### Computed refractive index, Poisson's ratio and transverse speed of sound, crystals that contain titanium

We calculate the refractive index, Poisson's ratio and transverse speed of sound of 11 crystals that contain titanium with PBEsol, using VASP 6.6.1, and collect the results in the table below.

```
crystal      structure  long-wavelength refractive index  Poisson's ratio  transverse speed of sound (km/s)
TiZnO3             R-3                              2.43           0.3583                             3.382
HfTiPb2O6        Fm-3m                              2.74           0.3205                             2.827
CaTiO3             R-3                              2.18           0.3129                             4.093
MgTiO3            C2/m                              2.13           0.3124                             4.221
ZrTiSi2N4O2         P1                              2.19           0.3090                             3.854
TiSnO3            P4mm                              2.66           0.2857                             2.640
TiSi2SnO8         Pmmm                              2.19           0.2745                             5.025
TiSi3C4          P-43m                              3.26           0.2733                             5.660
KLaTi2O6        P4/mmm                              2.54           0.2628                             4.535
Sr2ZrTiO6        Fm-3m                              2.31           0.2590                             4.359
BaSrTiSnO6       F-43m                              2.26           0.2486                             4.024
```

Of all crystals in the table, TiSi3C4 has the highest refractive index (3.26) and MgTiO3 the lowest (2.13). Sorting by refractive index does not bring the Poisson's ratio values into any clear order.